Point defects in crystals that contain oxygen: change in volume per atom and distance to the site's neighbours

For 13 point defects in crystals that contain oxygen we computed the change in volume per atom and distance to the site's neighbours at the r2SCAN level in the unnamed plane-wave code. The results are given in the following table.

\begin{tabular}{lrrrr}
\hline
crystal & crystal structure & defect & change in volume (\%) & mean distance to neighbours (Å) \\
\hline
YTaO4 & P2/c & Mo-doped, cell of 24 atoms & -0.4 & 2.014 \\
BaRuO3 & P6\_3mc & 16.7\% F & -0.4 & 2.182 \\
Ba3SrMo4O16 & P1 & F-doped, cell of 48 atoms & -0.2 & 2.048 \\
Ti2O & CdI2 type & 5.56\% N & 0.1 & 2.097 \\
ZrSiO4 & I4\_1/amd & Lu-doped, cell of 48 atoms & 1.0 & 2.281 \\
Ba2CoO4 & Pnma & Pt-doped, cell of 28 atoms & 1.8 & 1.929 \\
ScInCdO4 & R3m & Pb-doped, cell of 28 atoms & 2.1 & 2.353 \\
SiGe3O8 & C2 & 8.33\% Bi & 3.0 & 2.100 \\
MgTa2O6 & P4\_2/mnm & P-doped, cell of 36 atoms & 3.7 & 2.389 \\
CaCuO2 & P4/mmm & Se-doped, cell of 32 atoms & 6.5 & 2.179 \\
Mg3ZnO4 & Pm-3m & 8.33\% Bi & 7.9 & 2.321 \\
Ca2SiO4 & I4/mmm & 5\% Se & 8.5 & 2.312 \\
Ta2O5 & Pmmn & 10\% As & 9.4 & 2.535 \\
\hline
\end{tabular}

The change in volume per atom and the distance to the site's neighbours mostly move together here. A crystal with a larger change in volume per atom usually also has a larger distance to the site's neighbours. For Pt-doped Ba2CoO4 against BaRuO3 with 16.7% F it works the other way: the larger change in volume per atom belongs to Pt-doped Ba2CoO4 (1.8 % against −0.4 %), but the distance to the site's neighbours of Pt-doped Ba2CoO4 is smaller (1.929 Å against 2.182 Å). If we take only the 3 crystals that contain barium, the mean change in volume per atom is 0.4 %. For the rest it is 4.2 %.